**Data on mean nearest-neighbour distance and formation energy for crystals that contain cobalt**

Calculations with SevenNet-l3i5 in SevenNet supplied the mean nearest-neighbour distance and formation energy shown here for 15 crystals that contain cobalt. Mean atomic mass is not a calculated result but follows from the chemical formula.

<table>
<tr><th>crystal</th><th>structure</th><th>mean nearest-neighbour distance (Å)</th><th>formation energy (eV/atom)</th><th>mean atomic mass (u)</th></tr>
<tr><td>HfCoAs</td><td>half-Heusler</td><td>2.5827</td><td>-0.3559</td><td>104.1</td></tr>
<tr><td>CoRh</td><td>P3m1</td><td>2.5290</td><td>0.0568</td><td>80.9</td></tr>
<tr><td>Hf3Co3Si2Ge</td><td>P-6</td><td>2.5133</td><td>-0.7811</td><td>93.5</td></tr>
<tr><td>CoRu</td><td>Pm</td><td>2.5080</td><td>0.1888</td><td>80.0</td></tr>
<tr><td>Al2Co3Ni3</td><td>P-6m2</td><td>2.4985</td><td>-0.3045</td><td>50.9</td></tr>
<tr><td>MnCoRu2Ge2</td><td>P3m1</td><td>2.4870</td><td>-0.2020</td><td>76.9</td></tr>
<tr><td>AlGaCo</td><td>half-Heusler</td><td>2.4547</td><td>-0.2883</td><td>51.9</td></tr>
<tr><td>CoSe</td><td>NiAs type</td><td>2.4507</td><td>-0.1643</td><td>69.0</td></tr>
<tr><td>Al5Co2</td><td>P6_3/mmc</td><td>2.3851</td><td>-0.4948</td><td>36.1</td></tr>
<tr><td>HfCo2SiGe</td><td>Cmcm</td><td>2.3635</td><td>-0.6340</td><td>79.4</td></tr>
<tr><td>Co2SiGe</td><td>Pmma</td><td>2.3402</td><td>-0.2484</td><td>54.6</td></tr>
<tr><td>Co4NiSi10</td><td>I4/mmm</td><td>2.3077</td><td>-0.4794</td><td>38.4</td></tr>
<tr><td>FeCoMo4B4</td><td>P4/m</td><td>2.1252</td><td>-0.4167</td><td>54.2</td></tr>
<tr><td>Co3SnC</td><td>Pm-3m</td><td>2.0805</td><td>-0.0248</td><td>61.5</td></tr>
<tr><td>CoNi2RuB4</td><td>Pm</td><td>1.9655</td><td>-0.2597</td><td>40.1</td></tr>
</table>

As a rule, though not always, the entries with a larger mean nearest-neighbour distance also show a higher mean atomic mass. Consider Al2Co3Ni3 and HfCo2SiGe. Although the mean nearest-neighbour distance of Al2Co3Ni3 is larger (2.4985 Å against 2.3635 Å), its mean atomic mass is lower: 50.9 u against 79.4 u. These calculations leave open whether each crystal can be made. Some are known only on paper.